Minimum direct gap, volume per atom and formation energy in a set of crystals of space group P-3m1

For 13 crystals of space group P-3m1 we calculated the minimum direct gap, volume per atom and formation energy with rev-vdW-DF2, using VASP, and the results are collected in the following table. The mean atomic mass in the table is not a result of the calculations. It follows directly from the formula.

| crystal | minimum direct gap (eV) | mean atomic mass (u) | volume per atom (Å³) | formation energy (eV/atom) |
|---|---|---|---|---|
| Sc2GeSb2Te7 | 0.5 | 108.27 | 30.53 | -0.562 |
| BeS | 4.7 | 20.54 | 15.66 | -1.093 |
| CdGe2I6 | 2.0 | 113.23 | 35.91 | -0.720 |
| Lu2Ge2Te5 | 0.9 | 125.91 | 30.11 | -0.735 |
| TiSn3Se4S4 | 0.2 | 70.68 | 23.69 | -0.612 |
| Mg2Sb2O5 | 1.6 | 41.35 | 13.13 | -1.757 |
| Sc2Ge2Se5 | 0.8 | 70.00 | 23.48 | -1.029 |
| Ga2Cd2O5 | 0.9 | 49.36 | 11.87 | -1.504 |
| PtSn4S10 | 1.5 | 66.03 | 22.01 | -0.503 |
| WMoSe4 | 1.3 | 99.28 | 20.55 | -0.617 |
| CdBi4Te7 | 0.3 | 153.46 | 33.59 | -0.241 |
| PbBi4Te7 | 0.3 | 161.36 | 34.65 | -0.256 |
| Sc2GeSb2Se7 | 0.5 | 79.90 | 25.30 | -0.839 |

The highest formation energy belongs to CdBi4Te7 (-0.241 eV/atom). The lowest formation energy belongs to Mg2Sb2O5 (-1.757 eV/atom). On the whole, the mean atomic mass goes up with the formation energy: where the formation energy is higher, the mean atomic mass tends to be higher too.

PtSn4S10 and Lu2Ge2Te5 go against this. Although PtSn4S10 has the higher formation energy of the two, -0.503 eV/atom against -0.735 eV/atom, its mean atomic mass is lower, 66.03 u against 125.91 u. Taking only the 4 crystals that contain tellurium, we get a mean formation energy of -0.449 eV/atom. The other crystals give -0.964 eV/atom.